**Values of density and volume per atom in crystals of space group P-3m1**

We computed the density and volume per atom of 10 crystals of space group P-3m1 at the r2SCAN level in the unnamed plane-wave code, and the table gathers the values.

```
crystal       density (g/cm³)  volume per atom (Å³)
Ti3Al2Mo3C4             6.009                 12.28
V2Au4O7                 9.409                 13.60
Ta2Nb4C3               10.131                 14.01
Ti4In2NO                6.561                 14.27
Ba5Ta2Nb2O15            7.089                 14.39
Ge3C                    5.445                 17.53
SrMgCu2P2               4.710                 17.68
LiTiSe2                 4.795                 18.42
Li2BrCl                 2.878                 18.64
LaAl2As2                5.019                 22.68
```

At the top end of the volume per atom values sits LaAl2As2 with 22.68 Å³. At the bottom end is Ti3Al2Mo3C4 with 12.28 Å³. On the whole, the density falls as the volume per atom rises. The trend does not hold for Ta2Nb4C3 and Ti3Al2Mo3C4. Although the volume per atom of Ta2Nb4C3 is larger (14.01 Å³ versus 12.28 Å³), its density (10.131 g/cm³) is higher than that of Ti3Al2Mo3C4 (6.009 g/cm³). Ta2Nb4C3 takes up more volume per atom than Ti3Al2Mo3C4, yet it is denser. The reason is the mean atomic mass, which is 86 u for Ta2Nb4C3 and 44 u for Ti3Al2Mo3C4. The tendency also fails for LaAl2As2 compared with SrMgCu2P2. The volume per atom of LaAl2As2 is larger (22.68 Å³ against 17.68 Å³), and yet its density is higher than that of SrMgCu2P2 (5.019 g/cm³ against 4.710 g/cm³). What makes LaAl2As2 denser than SrMgCu2P2, even with its larger volume per atom, is the mass of its atoms: 69 u on average, against 50 u. With a nearly equal volume per atom (14.01 Å³ versus 14.27 Å³), Ta2Nb4C3 and Ti4In2NO still have a markedly different density, 10.131 g/cm³ versus 6.561 g/cm³. Of the crystals listed, 3 contain oxygen. Their volume per atom averages 14.09 Å³, against 17.32 Å³ for the remaining ones.